**Calculated work function, mean nearest-neighbour distance and density of states near the Fermi level of films that contain niobium**

For each of 15 films that contain niobium, the work function, mean nearest-neighbour distance and density of states near the Fermi level given in the table were obtained from PBE calculations carried out with VASP 6.6.1.

```
crystal,crystal structure,film,work function (eV),mean nearest-neighbour distance (Å),DOS within 0.2 eV of the Fermi level (states/eV per atom)
TiNbRu2(110),P4/mmm,8.7 Å,4.435,2.631,0.748
Nb2WCN2(010),Amm2,8.9 Å,3.835,2.161,0.506
TaNbMo3(11-20),R3m,6.8 Å,4.617,2.692,1.092
Nb2CS(010),Imm2,6.4 Å,4.886,2.190,0.392
TiNbAl6(010),C2/m,5.8 Å,4.351,2.700,0.804
TiNb(100),Cmmm,9.8 Å,3.453,2.756,1.492
NbC(110),zinc blende,3.4 Å,4.232,2.013,1.019
NbW(010),Cmmm,15.9 Å,4.561,2.762,0.807
HfNbN2(11-20),P-6m2,6.1 Å,3.947,2.099,0.492
Nb3W3Se2O10(100),–,"11 Å, Se at the surface",4.552,2.074,0.529
Nb2WMo2(100),–,"13 Å, W at the surface",4.201,2.656,0.814
TiNbMo2(001),–,"10 Å, Nb at the surface",3.700,2.619,1.172
NbW2Si6(100),C2/m,16.0 Å,4.327,2.593,0.441
NbCo3(0001),P6_3/mmc,6.2 Å,4.916,2.491,1.892
NbMo2(0001),CdI2 type,11.2 Å,3.887,2.650,0.904
```

Taken across the table, work function and density of states near the Fermi level vary without any evident pattern between them. For Nb2CS(010) the work function is 4.886 eV, for NbCo3(0001) it is 4.916 eV, practically the same. Their density of states near the Fermi level, however, is 0.392 states/eV per atom and 1.892 states/eV per atom respectively. Averaged over the 4 crystals that contain titanium, the work function is 3.985 eV. The remaining crystals average 4.360 eV.